For 8 single layers, the table gives the effective hole mass and effective electron mass, all calculated in the unnamed code at the r2SCAN+rVV10 level.

| crystal | hole mass (mₑ) | electron mass (mₑ) |
|---|---|---|
| GeBi2Te4 | 0.64 | 0.1 |
| W4S3O5 | 1.14 | 0.4 |
| ZnSn2O3 | 7.69 | 0.6 |
| MoO3 | 1.16 | 0.7 |
| PtSn2Se3S3 | 0.40 | 1.0 |
| V2MoO8 | 5.83 | 1.0 |
| ZnGeSn2O4 | 4.70 | 2.0 |
| Ag2WSe4 | 0.47 | 2.1 |

Among these, ZnSn2O3 has the largest effective hole mass (7.69 mₑ) and PtSn2Se3S3 has the smallest effective hole mass (0.40 mₑ). Knowing the effective hole mass of a crystal here doesn't tell you much about its effective electron mass.